Here we look at 16 crystals that contain nickel. For each one, the degree of spin polarisation near the Fermi level, maximum atomic spin moment and density of states near the Fermi level were calculated with PBEsol, using Quantum ESPRESSO. The crystal structures used here had already been relaxed with PBE, which is a different method.

| crystal | degree of spin polarisation (%) | max. spin moment of an atom (μB) | DOS within 0.2 eV of the Fermi level (states/eV per atom) |
|---|---|---|---|
| Ni3Ag (Fm-3m) | 76.88 | 0.634 | 1.6 |
| NiPd (P3m1) | 74.10 | 0.903 | 1.7 |
| Ni2Pt (C2/m) | 73.83 | 0.795 | 1.6 |
| Ni3Pd2 (I4/mmm) | 72.31 | 0.794 | 1.6 |
| Co2NiAg (Pmm2) | 71.65 | 1.870 | 1.2 |
| FeCo2Ni (P4/mmm) | 66.21 | 2.693 | 0.9 |
| MnFeCoNi (Pmmm) | 61.35 | 3.168 | 0.9 |
| Fe5Ni3 (Cmmm) | 55.74 | 2.700 | 0.8 |
| FeNi5 (P-3m1) | 45.68 | 0.684 | 2.0 |
| Co2NiIr (P4/mmm) | 36.95 | 1.671 | 1.5 |
| Fe2CoNi (P4/mmm) | 30.14 | 2.825 | 1.3 |
| Cd2Co3Ni3C2 (P4mm) | 7.67 | 0.295 | 0.8 |
| V2NiPt3Si2 (Pm) | 6.68 | 0.674 | 0.8 |
| MnAl4CoNi4 (P4mm) | 4.74 | 3.122 | 0.5 |
| HfCoNiSi2 (I-4m2) | 3.56 | 0.328 | 0.7 |
| CdNiAg3Se4 (P-43m) | 1.87 | 0.618 | 0.7 |

The density of states near the Fermi level ranges from 0.5 states/eV per atom for MnAl4CoNi4 up to 2.0 states/eV per atom for FeNi5. Broadly speaking, where the degree of spin polarisation near the Fermi level is higher, the density of states near the Fermi level is higher as well. Compare Co2NiAg with FeNi5. Although Co2NiAg has the higher degree of spin polarisation near the Fermi level of the two (71.65 % and 45.68 %), its density of states near the Fermi level of 1.2 states/eV per atom is lower than the 2.0 states/eV per atom of FeNi5.

It is worth remembering that not all of these crystals need to be makeable, and calculations of this kind cannot tell us which are. Some exist only on paper.